Here we have 11 single layers, and for each of them the ionisation energy, minimum direct gap and electron affinity as calculated with PBE+D3. The calculations were run in VASP 6.6.1. The crystal structures were relaxed beforehand with PBE+D3(BJ).

| crystal | ionisation energy (eV) | minimum direct gap (eV) | electron affinity (eV) |
|---|---|---|---|
| CdGeI6 | 6.05 | 0.390 | 5.694 |
| GeSnSe4 | 5.72 | 0.392 | 5.482 |
| Sb2Se3 | 5.17 | 0.855 | 4.369 |
| BiSbTe3 | 5.11 | 1.041 | 4.235 |
| Bi3SbTe6 | 5.19 | 1.167 | 4.253 |
| InTe | 5.46 | 1.718 | 3.801 |
| LiInI2Br2 | 6.67 | 1.758 | 4.956 |
| GaTe | 5.32 | 1.936 | 3.796 |
| SnO | 5.42 | 3.179 | 2.381 |
| SrIF | 6.72 | 4.659 | 2.122 |
| Mg2ZnCl6 | 7.90 | 4.875 | 3.062 |

The electron affinity and the minimum direct gap tend to run against each other. Where the electron affinity is larger, the minimum direct gap is mostly smaller. The tendency does not always hold. For LiInI2Br2 the electron affinity is 4.956 eV, for BiSbTe3 it is 4.235 eV. The minimum direct gap of LiInI2Br2 is 1.758 eV, which is larger than the 1.041 eV of BiSbTe3. No crystal in the table exceeds Mg2ZnCl6 in minimum direct gap, which reaches 4.875 eV there, and none falls below CdGeI6, at 0.390 eV.